# Point defects in crystals that contain carbon and their defect formation energy, maximum shift of a host atom, outward shift of the neighbours and density of states near the Fermi level

For 14 point defects in crystals that contain carbon I have computed the defect formation energy, maximum shift of a host atom, outward shift of the neighbours and density of states near the Fermi level with PBE, using VASP. The results are collected in the table below.

```
crystal	crystal structure	defect	defect formation energy (eV)	max. shift of a host atom (Å)	mean outward shift of neighbours (Å)	DOS within 0.4 eV of the Fermi level (states/eV per atom)
LaRu3C2	P6/mmm	Ru-on-La antisite, cell of 36 atoms	2.636	0.22	-0.1	0.47
Hf6AlSiC4	P-6m2	Hf vacancy (site 1 of 3), cell of 35 atoms	5.247	0.57	0.2	0.28
HfMoCN	P3m1	Mo vacancy, cell of 35 atoms	3.173	0.15	0.1	0.33
TaNbC2	P-6m2	Ta-on-Nb antisite, cell of 32 atoms	-0.100	0.01	0.0	0.23
Hf4Al2CN	P-3m1	C-on-N antisite, cell of 32 atoms	1.228	0.02	0.0	0.34
TaSiC2	P3m1	Si vacancy (site 1 of 2), cell of 31 atoms	5.686	0.26	0.2	0.36
ZrHfCN	R3m	Hf-on-Zr antisite, cell of 28 atoms	-0.112	0.03	0.0	0.24
Ti3Al2Mo3C4	P3m1	Ti vacancy (site 2 of 3), cell of 47 atoms	3.631	0.17	0.0	0.41
Nb3W2C2N3	P3m1	C vacancy (site 1 of 2), cell of 39 atoms	3.115	0.03	0.0	0.27
HfNbAlC	P-3m1	Al vacancy, cell of 31 atoms	3.142	0.09	0.0	0.46
NbC	rock salt	Nb vacancy, cell of 31 atoms	4.717	0.06	0.0	0.35
HfTaNbC3	I4mm	Nb vacancy, cell of 29 atoms	4.865	0.14	0.1	0.25
ZrTaCN	P3m1	C-on-N antisite, cell of 36 atoms	1.513	0.02	0.0	0.23
MoSi2C3	P3m1	Mo vacancy (site 1 of 2), cell of 47 atoms	3.401	0.11	0.0	0.29
```

The highest defect formation energy in the table belongs to the Si vacancy in TaSiC2 and the lowest to the Hf-on-Zr antisite in ZrHfCN. On the whole, crystals with a higher defect formation energy also have a larger maximum shift of a host atom, although the rule is not without exceptions. I note an exception in the Nb vacancy in NbC and the Ru-on-La antisite in LaRu3C2. Although the Nb vacancy in NbC has a higher defect formation energy (4.717 eV) than the Ru-on-La antisite in LaRu3C2 (2.636 eV), its maximum shift of a host atom of 0.06 Å is smaller than the 0.22 Å found for the Ru-on-La antisite in LaRu3C2. I have separated the 3 crystals that contain silicon from the rest. Their mean defect formation energy is 4.778 eV, against 2.528 eV for the others. I treat all defects as neutral, and I give their energies for atoms exchanged with the pure elements.